The table lists the minimum direct gap, electron affinity and ionisation energy of 6 sheets that contain selenium, calculated with PW91 in GPAW. The structures used here are those relaxed with rev-vdW-DF2.

```
crystal                            form  minimum direct gap (eV)  electron affinity (eV)  ionisation energy (eV)
MoSe2                          4 layers                     1.42                     4.1                   5.080
GeSe                           3 layers                     0.94                     3.7                   4.580
WMoTe3Se                       2 layers                     1.12                     3.6                   4.515
WSe2      turned 180°, Se over a hollow                     1.62                     3.6                   5.074
PbSe                           3 layers                     0.96                     3.5                   4.470
Ge2SeS                     single layer                     1.38                     3.4                   4.660
```

A higher ionisation energy tends to go with a larger minimum direct gap. MoSe2 is an exception: its ionisation energy is higher than that of WSe2 (5.080 eV against 5.074 eV), yet its minimum direct gap is smaller (1.42 eV against 1.62 eV). Of these crystals, MoSe2 has the highest ionisation energy, at 5.080 eV, and PbSe the lowest ionisation energy, at 4.470 eV.